Table of distance to the site's neighbours and change in volume per atom for copper-doped crystals that contain cobalt

The table covers 6 copper-doped crystals that contain cobalt. For each one it lists the distance to the site's neighbours and change in volume per atom, as calculated in the unnamed code with r2SCAN+rVV10.

```
crystal,crystal structure,defect,mean distance to neighbours (Å),change in volume (%)
TiCo2,cubic Laves,"Cu-doped, cell of 24 atoms",2.3478,0.7
CoPtO2,R-3m,"Cu-doped, cell of 28 atoms",1.9506,-0.7
Co5NiS8,F-43m,"Cu-doped, cell of 56 atoms",2.2114,0.5
CoSi,P2_13,"Cu-doped, cell of 32 atoms",2.5387,0.9
Co3IrSi4,R3,"Cu-doped, cell of 32 atoms",2.5473,-0.8
FeCo2Si,Heusler,"Cu-doped, cell of 32 atoms",2.4354,0.4
```

The largest change in volume per atom in the table belongs to Cu-doped CoSi, at 0.9 %, and the smallest to Cu-doped Co3IrSi4, at −0.8 %. In this table there is no clear relation between change in volume per atom and distance to the site's neighbours.